**Computed interlayer binding energy, band gap and density of states near the Fermi level for sheets that contain selenium**

What follows are the calculated interlayer binding energy, band gap and density of states near the Fermi level of 6 sheets that contain selenium. The method was PBE+D3(BJ), and the program was VASP 6.6.1.

```
crystal                     form  binding energy of the two layers (J/m²)  band gap (eV)  DOS within 0.2 eV of the Fermi level (states/eV per atom)
NiPtSe2  turned 180°, Se over Ni                                    0.704           0.00                                                        0.6
InAuSe2  turned 180°, Au over Se                                    0.347           0.00                                                        0.2
HfTeSe   turned 180°, Te over Hf                                    0.394           0.00                                                        0.2
SnTeSe   turned 180°, Te over Te                                    0.432           0.00                                                        0.3
ZrTeSe   turned 180°, Se over Te                                    0.306           0.00                                                        0.2
TaSe2    turned 180°, Se over Ta                                    0.530           0.00                                                        0.8
```

NiPtSe2 has the highest interlayer binding energy in the table. The lowest belongs to ZrTeSe. As a rule, the density of states near the Fermi level is higher where the interlayer binding energy is higher. NiPtSe2 and TaSe2 break the pattern. The interlayer binding energy of NiPtSe2, 0.704 J/m², is higher than the 0.530 J/m² of TaSe2. Even so, its density of states near the Fermi level is lower: 0.6 states/eV per atom against 0.8 states/eV per atom. Among the crystals, 3 contain tellurium. Their mean interlayer binding energy is 0.377 J/m², compared with 0.527 J/m² for the others.